**Computed formation energy and volume per atom of crystals that contain holmium**

The table lists formation energy and volume per atom for 14 crystals that contain holmium, calculated at the PBE level with VASP 6.6.1. Mean atomic masses are taken from the formulas, not from the calculations.

| crystal | structure | mean atomic mass (u) | formation energy (eV/atom) | volume per atom (Å³) |
|---|---|---|---|---|
| HoFe6Co6C6 | R-3m | 48.72 | 0.02 | 9.43 |
| HoMnIn4 | Pmma | 113.19 | -0.09 | 23.11 |
| Pr3HoAlFe | F-43m | 111.75 | -0.09 | 26.43 |
| Ho2Mn3Os | Ama2 | 114.15 | -0.11 | 17.11 |
| HoNi4Ge12 | Im-3 | 74.78 | -0.18 | 17.34 |
| HoCr2Fe4As6 | Cmcm | 72.45 | -0.19 | 14.81 |
| Pr3Ho5Cd3Co | P6_3mc | 136.96 | -0.20 | 27.97 |
| Ho2FeC4 | Ibam | 61.96 | -0.31 | 12.76 |
| NdHo2Al11Ni | Imm2 | 55.31 | -0.33 | 19.27 |
| Ho5In2Co2Hg2 | Pbam | 143.03 | -0.40 | 22.75 |
| Dy4HoNi2Bi | I4/mcm | 142.66 | -0.47 | 24.86 |
| Ho2Mn3B6 | Cmmm | 50.87 | -0.48 | 10.76 |
| Ho2Ga3Co | P6_3/mmc | 99.66 | -0.53 | 18.14 |
| HoNiSn | Pnma | 114.11 | -0.67 | 20.16 |

The formation energies span -0.67 eV/atom (HoNiSn) to 0.02 eV/atom (HoFe6Co6C6). In this set, mean atomic masses and formation energies vary without any clear connection. With mean atomic masses of 114.15 u and 114.11 u, Ho2Mn3Os and HoNiSn are almost alike in mean atomic mass, yet their formation energies differ clearly: -0.11 eV/atom against -0.67 eV/atom.